# Calculated density of states near the Fermi level, mean nearest-neighbour distance and formation energy for crystals that contain zinc

This table covers 10 crystals that contain zinc. The columns give density of states near the Fermi level, mean nearest-neighbour distance and formation energy, calculated with PBEsol using VASP.

| crystal | structure | DOS within 0.2 eV of the Fermi level (states/eV per atom) | mean nearest-neighbour distance (Å) | formation energy (eV/atom) |
|---|---|---|---|---|
| ZnSiBi2 | P4/mmm | 0.49 | 3.10 | 0.3543 |
| KZn2Ga | F-43m | 0.43 | 2.99 | 0.3057 |
| MgZnAgSb | F-43m | 0.34 | 2.96 | 0.0355 |
| Sc2ZnAl | P4/mmm | 0.63 | 2.87 | -0.4368 |
| MgZn2Cu | Heusler | 0.23 | 2.64 | -0.0413 |
| Zn4Ni3Cu | I4/mmm | 0.37 | 2.51 | -0.2268 |
| Hf2ZnC | P6_3/mmc | 0.62 | 2.42 | -0.5855 |
| Zn3CS | P3m1 | 0.08 | 2.20 | 0.2328 |
| ZnCdO2 | P-6m2 | 0.02 | 2.13 | -1.1185 |
| ZnCdO2 | P4/nmm | 0.18 | 2.12 | -0.8497 |

The formation energy ranges from -1.1185 eV/atom for ZnCdO2 (P-6m2) to 0.3543 eV/atom for ZnSiBi2. On the whole, the mean nearest-neighbour distance follows the formation energy upward. One exception involves Zn3CS and Sc2ZnAl. Of the two, Zn3CS has the higher formation energy, 0.2328 eV/atom to -0.4368 eV/atom. Its mean nearest-neighbour distance, at 2.20 Å, is smaller than the 2.87 Å of Sc2ZnAl.